Listed below are the outward shift of the neighbours and maximum shift of a host atom of 10 point defects in crystals that contain silicon, as calculated with Tersoff using LAMMPS 22 Jul 2025.

| crystal | crystal structure | defect | mean outward shift of neighbours (Å) | max. shift of a host atom (Å) |
|---|---|---|---|---|
| Si3Ge | R3m | Si vacancy (next to 4 Si), cell of 27 atoms | -0.623 | 2.51 |
| Si5Ge | I-4m2 | Ge vacancy, cell of 29 atoms | -0.460 | 0.58 |
| SiO2 | Cm | O vacancy (site 8 of 14), cell of 35 atoms | -0.325 | 0.60 |
| SiGe | I-4m2 | Ge vacancy (next to 2 Ge and 2 Si), cell of 29 atoms | -0.119 | 0.56 |
| SiGe4 | Imma | Si-on-Ge antisite (site 4 of 4), cell of 30 atoms | -0.035 | 0.04 |
| Si9Ge | I-4 | Si-on-Ge antisite, cell of 40 atoms | -0.035 | 0.03 |
| SiGe2 | Pmn2_1 | Si-on-Ge antisite (next to 4 Ge), cell of 24 atoms | -0.032 | 0.04 |
| Si7Ge | P-43m | Ge-on-Si antisite (next to 1 Ge and 3 Si), cell of 32 atoms | 0.034 | 0.03 |
| Si3Ge2 | Imm2 | Ge-on-Si antisite (site 4 of 6), cell of 30 atoms | 0.036 | 0.04 |
| SiGe7 | P3m1 | Si vacancy, cell of 31 atoms | 0.135 | 0.14 |

Where the outward shift of the neighbours is larger, the maximum shift of a host atom is mostly smaller. This trend is not followed by the Si vacancy in SiGe7 and the Si-on-Ge antisite in Si9Ge. For the Si vacancy in SiGe7, the outward shift of the neighbours is 0.135 Å and the maximum shift of a host atom is 0.14 Å, while for the Si-on-Ge antisite in Si9Ge they are -0.035 Å and 0.03 Å. Thus the outward shift of the neighbours of the Si vacancy in SiGe7 is larger, but its maximum shift of a host atom is larger.